I calculated the ionisation energy, electron affinity and minimum direct gap for 13 films that contain nitrogen with HSE06@PBE, using GPAW, and list the results below. I took the structures from an earlier relaxation at the PBE level.

```
crystal           crystal structure                    film  ionisation energy (eV)  electron affinity (eV)  minimum direct gap (eV)
LiZnN(110)             half-Heusler                   7.0 Å                     3.8                     2.3                      1.5
YN(001)                   rock salt                  14.7 Å                     4.0                     2.6                      1.3
GeSnN2(010)                    Ima2                  11.7 Å                     4.8                     3.5                      1.7
AlBPN(11-20)                   P3m1                   7.9 Å                     5.6                     3.2                      2.5
AlBN2(11-20)                    R3m                   4.3 Å                     5.7                     3.3                      2.4
MgGeN2(100)                  Pna2_1                  11.1 Å                     5.7                     3.2                      2.5
AlGa2AsPN(010)                    –  7 Å, As at the surface                     5.9                     3.4                      2.5
AlGaIn2N4(11-20)               P3m1                   5.1 Å                     6.0                     4.5                      1.5
InAlN2(100)                  Pna2_1                  11.5 Å                     6.1                     4.1                      2.1
GaAl3N4(010)                     Cm                   4.7 Å                     6.3                     3.3                      3.0
ZnSiN2(11-20)                   R3m                   9.3 Å                     6.4                     3.9                      2.5
AlN(10-10)                 wurtzite                  13.5 Å                     6.6                     2.6                      4.0
GaN(110)                zinc blende                  11.3 Å                     6.6                     4.0                      2.6
```

On the whole, the ionisation energy rises with the minimum direct gap, though not for every pair. AlBPN(11-20) goes against this. Its minimum direct gap is larger than that of AlGaIn2N4(11-20) (2.5 eV against 1.5 eV), yet its ionisation energy is lower (5.6 eV against 6.0 eV). I find the largest value of minimum direct gap for AlN(10-10), 4.0 eV, and the smallest for YN(001), 1.3 eV.